## Calculated maximum gap near the Fermi level and substitution energy for phosphorus-doped crystals

All values in the following table come from PBE+D3(BJ) calculations in the unnamed code and give the maximum gap near the Fermi level and substitution energy of 21 phosphorus-doped crystals.

| crystal | crystal structure | defect | max. gap near the Fermi level (eV) | substitution energy (eV) |
|---|---|---|---|---|
| SnSeS | P3m1 | P-doped, cell of 27 atoms | 0.34 | 1.814 |
| WMoSe2S2 | P3m1 | P-doped, −1.5% biaxial strain in the (0001) plane, cell of 24 atoms | 0.45 | 1.740 |
| W2Mo2Se7S | Cm | P-doped, cell of 24 atoms | 0.45 | 1.176 |
| MoSeS | R3m | P-doped, −3% biaxial strain in the (0001) plane, cell of 36 atoms | 0.55 | 1.817 |
| ZrSeS | C2/m | P-doped, cell of 36 atoms | 0.29 | 2.478 |
| MoS2 | P6_3/mmc | P-doped, +0.75% biaxial strain in the (0001) plane, cell of 24 atoms | 0.41 | 1.705 |
| Al2SeS | P-6m2 | P-doped, cell of 72 atoms | 0.80 | 1.797 |
| BiSb3Te4S2 | R3m | P-doped, cell of 30 atoms | 0.29 | 1.488 |
| WMoSe3S | Cm | P-doped, cell of 24 atoms | 0.51 | 1.662 |
| WMo3S8 | Pmm2 | P-doped, cell of 24 atoms | 0.43 | 1.793 |
| W2SeS3 | P3m1 | P-doped, cell of 24 atoms | 0.63 | 1.711 |
| SnS2 | CdI2 type | P-doped, +1.6% biaxial strain in the (0001) plane, cell of 27 atoms | 0.70 | 2.063 |
| WS2 | P6_3/mmc | P-doped, cell of 24 atoms | 0.60 | 1.820 |
| InSbTe2S | R3m | P-doped, cell of 35 atoms | 0.28 | 0.946 |
| Hf2Sn2Se3S5 | Cm | P-doped, cell of 24 atoms | 0.34 | 2.568 |
| W4SeS7 | P3m1 | P-doped, cell of 48 atoms | 0.55 | 1.216 |
| HfSeS | P3m1 | P-doped, +1.5% biaxial strain in the (0001) plane, cell of 27 atoms | 0.50 | 2.466 |
| MoSe2 | R3m | P-doped, −0.75% biaxial strain in the (0001) plane, cell of 36 atoms | 0.59 | 1.159 |
| WSeS | P3m1 | P-doped, cell of 36 atoms | 0.43 | 1.077 |
| Mo3TeSeS4 | Cm | P-doped, cell of 45 atoms | 0.56 | 1.541 |
| MoTe4Br | P-1 | P-doped, cell of 24 atoms | 0.52 | 0.863 |

Of all the crystals in the table, P-doped Al2SeS has the largest maximum gap near the Fermi level at 0.80 eV, while P-doped InSbTe2S has the smallest at 0.28 eV. In this table the substitution energy and the maximum gap near the Fermi level show no clear relation to each other. P-doped ZrSeS and P-doped HfSeS match closely in substitution energy (2.478 eV versus 2.466 eV) but are well apart in maximum gap near the Fermi level, where P-doped ZrSeS has 0.29 eV and P-doped HfSeS has 0.50 eV. Each defect is neutral, and its energy is computed for atoms exchanged with the pure elements.